## Calculated formation energy, product of resistivity and mean free path and density of states near the Fermi level of crystals of two elements

The formation energy, product of resistivity and mean free path and density of states near the Fermi level listed here for 10 crystals of two elements are calculated values (r2SCAN, the unnamed code).

| crystal | structure | formation energy (eV/atom) | resistivity × mean free path (×10⁻¹⁶ Ω m²) | DOS within 0.2 eV of the Fermi level (states/eV per atom) |
|---|---|---|---|---|
| TiTa3 | Cmmm | 0.0460 | 5.626 | 1.53 |
| Ru2Mo | I4/mmm | 0.1164 | 4.495 | 1.23 |
| V2W | I4/mmm | -0.0537 | 5.122 | 1.14 |
| NiRu5 | P-6m2 | 0.0612 | 5.500 | 0.93 |
| MgPd3 | Cu3Au type | -0.4691 | 8.413 | 0.88 |
| Rh2B | Pnnm | -0.2962 | 9.533 | 0.79 |
| Ta2Mo3 | I4/mmm | -0.1966 | 7.804 | 0.52 |
| NbPt2 | I4/mmm | -0.7483 | 13.478 | 0.43 |
| InAu5 | R32 | -0.0955 | 10.694 | 0.28 |
| TaAl5 | R32 | -0.2114 | 23.134 | 0.20 |

The product of resistivity and mean free path ranges from 4.495 ×10⁻¹⁶ Ω m² for Ru2Mo to 23.134 ×10⁻¹⁶ Ω m² for TaAl5. On the whole, the density of states near the Fermi level is lower for crystals whose product of resistivity and mean free path is larger. The tendency fails for TiTa3 compared with V2W. Its product of resistivity and mean free path is larger (5.626 ×10⁻¹⁶ Ω m² against 5.122 ×10⁻¹⁶ Ω m²), but its density of states near the Fermi level is higher (1.53 states/eV per atom against 1.14 states/eV per atom).